Below are maximum atomic spin moment and band gap of 11 crystals that contain oxygen. None of the values is measured. They were computed in GPAW 26.7.0 with LDA+U. Before these calculations, each structure was relaxed with PBEsol. The formula determines the mean atomic mass. No calculation was involved.

\begin{tabular}{lrrr}
\hline
crystal & max. spin moment of an atom (μB) & mean atomic mass (u) & band gap (eV) \\
\hline
V2TeO2 (I4\_1md) & 1.9 & 52 & 0.00 \\
TiVO4 (Pnc2) & 1.0 & 27 & 0.90 \\
HfVO4 (P-4m2) & 1.0 & 49 & 0.56 \\
MnO2 (rutile) & 2.9 & 29 & 0.22 \\
MnCoCu2O4 (I-4m2) & 4.0 & 38 & 0.00 \\
NaMnO2 (P-1) & 3.7 & 27 & 2.47 \\
MnO (rock salt) & 4.5 & 35 & 0.34 \\
TaFeSe2O2 (P2/m) & 3.6 & 71 & 0.00 \\
Li2FeO3 (Cmc2\_1) & 3.3 & 20 & 0.67 \\
MnGa2O4 (spinel) & 4.4 & 37 & 1.77 \\
CdCoO3 (P4/mmm) & 1.9 & 44 & 0.00 \\
\hline
\end{tabular}

Sorting by band gap roughly reverses the order by mean atomic mass. The crystals with a larger band gap mostly show a lower mean atomic mass. HfVO4 and MnO2 form an exception. HfVO4 has a larger band gap (0.56 eV against 0.22 eV). Its mean atomic mass is higher all the same (49 u against 29 u).